For 8 films with (0001) faces, the table gives the mean nearest-neighbour distance and surface energy. These are calculated values, obtained with PET-OMAD-S in UPET.

```
crystal         crystal structure    film  mean nearest-neighbour distance (Å)  surface energy (J/m²)
Ir3W(0001)               P6_3/mmc   8.8 Å                                 2.62                  2.747
Ti(0001)                      hcp   4.6 Å                                 2.69                  1.771
Sn3N4(0001)                P6_3/m   8.6 Å                                 2.01                  1.670
Al3Cu2(0001)                P-3m1  10.1 Å                                 2.48                  1.205
NaMo3Se3(0001)             P6_3/m  11.3 Å                                 2.64                  1.033
Al3In(0001)              P6_3/mmc   7.7 Å                                 2.91                  0.652
InAuSn(0001)                 R-3m  15.3 Å                                 2.84                  0.471
Sb(0001)                     R-3m  11.0 Å                                 2.91                  0.278
```

The mean nearest-neighbour distance hardly differs between Ir3W(0001) (2.62 Å) and NaMo3Se3(0001) (2.64 Å). Their surface energies, however, are quite different, 2.747 J/m² against 1.033 J/m². In most of the table, the surface energy falls as the mean nearest-neighbour distance rises, so that a larger mean nearest-neighbour distance tends to come with a lower surface energy. Ir3W(0001) and Sn3N4(0001) go against this. Although Ir3W(0001) has the larger mean nearest-neighbour distance of the two (2.62 Å and 2.01 Å), its surface energy of 2.747 J/m² is higher than the 1.670 J/m² of Sn3N4(0001).